# Calculated densities of crystals that contain titanium

For 9 crystals that contain titanium, the densities were calculated with PET-OMAD-S, using UPET. The results are given in the table below. The mean atomic mass follows from the chemical formula alone and is not a result of the calculations.

```
crystal,mean atomic mass (u),density (g/cm³)
HfTiGe2 (Pmn2_1),93,9.2
TiTa2NbSi4 (Pmm2),77,8.3
TiGeSnC (P3m1),63,5.7
ZrHfTi2N4 (Cmmm),53,8.3
Ti5V (P-62m),48,5.0
Y3TiN4 (Pm-3m),46,5.9
Ti4AlCdC2 (P-6m2),44,5.2
Ti4VC5 (R-3m),30,5.2
MgTiO3 (P4mm),24,3.3
```

Among these crystals, the density of HfTiGe2 is the highest, at 9.2 g/cm³. That of MgTiO3 is the lowest, at 3.3 g/cm³. On the whole, a higher mean atomic mass goes together with a higher density in this table. One exception concerns Ti5V and Ti4AlCdC2. The mean atomic mass is higher for Ti5V (48 u) than for Ti4AlCdC2 (44 u), while the density of Ti5V, at 5.0 g/cm³, is lower than that of Ti4AlCdC2, at 5.2 g/cm³. Ti5V is less dense than Ti4AlCdC2 despite its heavier atoms. Since density is the mean atomic mass over the volume per atom, this follows from the larger volume per atom of Ti5V, 16.07 Å³ against 14.07 Å³.